**Minimum optical phonon frequency and shear modulus for a set of crystals of space group Pm**

In this exercise we examine 17 crystals of space group Pm. The table reports their minimum optical phonon frequency and shear modulus, each calculated with PET-OMat-S as implemented in UPET.

\begin{tabular}{lrr}
\hline
crystal & min. optical phonon at Γ (cm⁻¹) & shear modulus (GPa) \\
\hline
PdPt3Ge4 & 44.15 & 46 \\
GaInSbN & 31.90 & 14 \\
NiAg5Sn2 & 49.24 & 14 \\
HfGe5N8 & 61.34 & 41 \\
Ni2IrMoSi4 & 114.20 & 64 \\
Co3PtSi3Ge & 102.19 & 78 \\
Zr2TiPdSi4 & 71.34 & 51 \\
Ti5Nb2NiSi8 & 57.71 & 52 \\
PdPtIr2Si4 & 65.32 & 82 \\
CoPt2IrSi4 & 72.85 & 87 \\
YScAl2N4 & 127.45 & 51 \\
GaIn7Sb2As6 & 36.46 & 24 \\
Hf3Ni4Si & 60.13 & 39 \\
Co2Ag3PdSn2 & 60.51 & 25 \\
Co2Pd4SiGe2 & 71.63 & 43 \\
ZrHfTa2Si4 & 112.08 & 101 \\
Si5Ge4Pb3C4 & 22.63 & 29 \\
\hline
\end{tabular}

In most cases, the crystals whose minimum optical phonon frequency is higher are also those whose shear modulus is higher. Consider, as a counterexample, YScAl2N4 and PdPtIr2Si4. The minimum optical phonon frequency is 127.45 cm⁻¹ for YScAl2N4 and 65.32 cm⁻¹ for PdPtIr2Si4, whereas the shear modulus is 51 GPa and 82 GPa, so the shear modulus of YScAl2N4 is lower despite its higher minimum optical phonon frequency. A further exception should be recorded. Of Co2Ag3PdSn2 and PdPt3Ge4, it is Co2Ag3PdSn2 that has the higher minimum optical phonon frequency (60.51 cm⁻¹, compared with 44.15 cm⁻¹ for PdPt3Ge4). Nevertheless, its shear modulus is lower, with 25 GPa for Co2Ag3PdSn2 and 46 GPa for PdPt3Ge4. Although the minimum optical phonon frequency of Ni2IrMoSi4, 114.20 cm⁻¹, is close to that of ZrHfTa2Si4, 112.08 cm⁻¹, their shear moduli differ clearly: 64 GPa against 101 GPa. The minimum optical phonon frequency ranges from 22.63 cm⁻¹ for Si5Ge4Pb3C4 to 127.45 cm⁻¹ for YScAl2N4.